Results for point defects in crystals that contain vanadium: density of states near the Fermi level and maximum shift of a host atom

Using GPAW with PBE, I calculated the density of states near the Fermi level and maximum shift of a host atom of 8 point defects in crystals that contain vanadium, and these are the values.

| crystal | crystal structure | defect | DOS within 0.4 eV of the Fermi level (states/eV per atom) | max. shift of a host atom (Å) |
|---|---|---|---|---|
| HfNb2VC4 | R3m | Nb vacancy (site 1 of 2), cell of 31 atoms | 0.3 | 0.1 |
| TiVC2 | R-3m | C interstitial, cell of 29 atoms | 0.4 | 1.6 |
| Ta2VC3 | P-3m1 | Ta-on-V antisite, cell of 24 atoms | 0.4 | 0.0 |
| VWSi2C4 | P3m1 | C vacancy (next to 3 Si and 1 V), cell of 31 atoms | 0.5 | 0.3 |
| TaVC2 | P4/mmm | C vacancy (next to 4 Ta and 2 V), cell of 31 atoms | 0.6 | 0.1 |
| Ta2VOs | Heusler | Os vacancy, cell of 31 atoms | 0.9 | 0.1 |
| V2FePd | P4/mmm | Fe vacancy, cell of 31 atoms | 1.2 | 0.1 |
| V3Al | Pm-3n | V vacancy, cell of 31 atoms | 1.4 | 0.1 |

The highest density of states near the Fermi level I found is that of the V vacancy in V3Al (1.4 states/eV per atom). The lowest density of states near the Fermi level is that of the Nb vacancy in HfNb2VC4 (0.3 states/eV per atom). I find no clear link between the density of states near the Fermi level and the maximum shift of a host atom in this set. Averaged over the 5 crystals that contain carbon, the density of states near the Fermi level is 0.4 states/eV per atom, against 1.2 states/eV per atom for the rest.